### Table of crystals of space group P-3m1 that contain oxygen with formation energy and density

The table lists formation energy and density for 17 crystals of space group P-3m1 that contain oxygen. We compute all values with SevenNet-0 in SevenNet 0.13.0.

\begin{tabular}{lrr}
\hline
crystal & formation energy (eV/atom) & density (g/cm³) \\
\hline
Bi2O3 & -1.20 & 9.865 \\
ScGaCu2O4 & -1.86 & 5.184 \\
TiGeO4 & -2.33 & 2.215 \\
Sr3SeO2 & -2.40 & 4.793 \\
Hf3SnPb2O9 & -2.54 & 9.351 \\
Li2ScAlO4 & -2.65 & 2.722 \\
HfSiO4 & -2.94 & 3.312 \\
Sr3Sc2ZrO9 & -2.95 & 4.526 \\
Ca2SiO4 & -2.98 & 3.054 \\
Sr3Sc2HfO9 & -3.01 & 5.273 \\
LaSc2AlO6 & -3.11 & 4.379 \\
Ba2CaTi3O9 & -3.11 & 5.259 \\
Zr2TiO6 & -3.15 & 5.602 \\
La3Ti2AlO9 & -3.25 & 6.339 \\
LuYAl2O6 & -3.31 & 5.858 \\
Sc2O3 & -3.47 & 4.064 \\
LaLuO3 & -3.49 & 8.290 \\
\hline
\end{tabular}

Bi2O3 has the highest formation energy in the table, at -1.20 eV/atom, and LaLuO3 the lowest, at -3.49 eV/atom. The formation energy does not follow the density in any clear way here.